Calculated values, PBEsol in Quantum ESPRESSO 7.5: maximum shift of a host atom, outward shift of the neighbours and density of states near the Fermi level for 11 carbon vacancies in crystals that contain nitrogen, one row per crystal.

```
crystal,crystal structure,defect,max. shift of a host atom (Å),mean outward shift of neighbours (Å),DOS within 0.4 eV of the Fermi level (states/eV per atom)
ZrTiCN,R3m,"C vacancy, cell of 27 atoms",0.146,0.11,0.31
ZrNbCN,R3m,"C vacancy, cell of 27 atoms",0.130,0.11,0.37
V4C3N,Pm-3m,"C vacancy, cell of 31 atoms",0.123,0.12,0.61
HfTiCN,R3m,"C vacancy (next to 6 Ti), cell of 31 atoms",0.119,0.10,0.28
NbMoCN,P3m1,"C vacancy, cell of 35 atoms",0.093,0.01,0.38
Nb2CN,P-3m1,"C vacancy, +2% biaxial strain in the (0001) plane, cell of 35 atoms",0.082,0.05,0.45
TiNbCN,P4/mmm,"C vacancy, cell of 31 atoms",0.076,0.07,0.40
Ti3CN2,P-3m1,"C vacancy, cell of 47 atoms",0.075,0.07,0.36
ZrNb3C2N2,P3m1,"C vacancy (next to 3 Nb and 3 Zr), cell of 31 atoms",0.062,0.04,0.39
Ti4CN3,P-3m1,"C vacancy, cell of 31 atoms",0.056,0.06,0.34
Nb6CN2,P-3m1,"C vacancy, cell of 35 atoms",0.029,0.03,0.52
```

Crystals with a larger maximum shift of a host atom mostly have a larger outward shift of the neighbours as well, though not in every case. The C vacancy in NbMoCN and the C vacancy in Ti4CN3 do not fit the trend: maximum shift of a host atom 0.093 Å against 0.056 Å, yet outward shift of the neighbours 0.01 Å against 0.06 Å, so the outward shift of the neighbours of the C vacancy in NbMoCN is smaller.